### Calculated gap between filled and empty levels and maximum shift of a host atom of point defects in crystals that contain arsenic

For 10 point defects in crystals that contain arsenic, the following table gives the gap between filled and empty levels and maximum shift of a host atom. All values were calculated with PBEsol, using VASP.

| crystal | crystal structure | defect | gap between filled and empty levels (eV) | max. shift of a host atom (Å) |
|---|---|---|---|---|
| AlGa5As4P2 | Pm | Al-on-P antisite (next to 1 Al and 3 Ga), cell of 24 atoms | 0.00 | 0.13 |
| In4Sb2AsP | Pmm2 | Sb vacancy (site 1 of 2), cell of 31 atoms | 0.00 | 0.65 |
| In2AsP | I-42d | P-on-As antisite, cell of 32 atoms | 0.10 | 0.06 |
| AlAsO4 | I-4 | O interstitial, cell of 31 atoms | 2.89 | 0.77 |
| Al3GaSbAs3 | R3m | As-on-Al antisite, cell of 32 atoms | 0.11 | 0.18 |
| Al5In2As7 | I-4m2 | Al-on-As antisite (site 4 of 4), cell of 28 atoms | 0.00 | 0.10 |
| In3SbAs2 | P3m1 | As interstitial, cell of 25 atoms | 0.00 | 2.34 |
| Ca2Mg4Bi3As | P3m1 | Mg-on-Ca antisite (6-fold site), cell of 30 atoms | 0.29 | 0.10 |
| MgSnAs2 | I-42d | As interstitial, cell of 33 atoms | 0.00 | 1.38 |
| AlIn5As2P4 | P3m1 | Al-on-In antisite (site 4 of 5), cell of 36 atoms | 0.62 | 0.15 |

In this table, gap between filled and empty levels and maximum shift of a host atom show no clear relation to each other.